Entries: 10 crystals of space group P3m1. For each, effective electron mass, elastic constant C33, bulk modulus and elastic constant C13 as calculated with LDA (VASP 6.6.1).

| crystal | electron mass (mₑ) | C33 (GPa) | bulk modulus (GPa) | C13 (GPa) |
|---|---|---|---|---|
| Cu5AgCl6 | 0.203 | 112 | 67 | 62.1 |
| MgZn2CdO4 | 0.170 | 217 | 138 | 110.7 |
| Al3AsP2 | 0.315 | 163 | 85 | 45.3 |
| ScAlGaN3 | 0.456 | 530 | 247 | 104.2 |
| Ga2AsP | 0.172 | 183 | 82 | 34.7 |
| YScInN3 | 0.460 | 359 | 198 | 108.2 |
| Al2CS | 0.370 | 183 | 101 | 34.2 |
| Al6SbAs5 | 0.318 | 140 | 71 | 37.6 |
| Ga3As2P | 0.060 | 163 | 79 | 37.8 |
| Zn2TeSe | 0.089 | 122 | 61 | 35.7 |

Where the elastic constant C33 is higher, the bulk modulus is mostly higher too. Ga2AsP vs Al3AsP2: the elastic constant C33 of Ga2AsP is higher (183 GPa vs 163 GPa), its bulk modulus lower (82 GPa vs 85 GPa). Contrary to the trend.